This table contains calculated values of the Debye temperature and band gap for 8 crystals of space group P4mm that contain selenium. The calculations were made with PBEsol in VASP 6.6.1.

<table>
<tr><th>crystal</th><th>elastic Debye temperature (K)</th><th>band gap (eV)</th></tr>
<tr><td>TiPbSeO2</td><td>293</td><td>0.925</td></tr>
<tr><td>K2Ag2TeSe</td><td>180</td><td>0.505</td></tr>
<tr><td>Li2Ag2TeSe</td><td>201</td><td>0.281</td></tr>
<tr><td>Sr2Cu2SeSF2</td><td>326</td><td>1.489</td></tr>
<tr><td>Na2Zn2SeC</td><td>283</td><td>0.518</td></tr>
<tr><td>Li2Cu2TeSe</td><td>248</td><td>0.724</td></tr>
<tr><td>Cu2Ag2TeSe</td><td>159</td><td>0.000</td></tr>
<tr><td>NaLiCu2Se2</td><td>247</td><td>0.311</td></tr>
</table>

Where the band gap is larger, the Debye temperature is usually higher too. An exception is K2Ag2TeSe: its band gap is larger than that of Li2Ag2TeSe (0.505 eV against 0.281 eV), yet its Debye temperature is lower (180 K against 201 K). A band gap of 1.489 eV is calculated for Sr2Cu2SeSF2, the largest value in the table. The smallest, 0.000 eV, belongs to Cu2Ag2TeSe.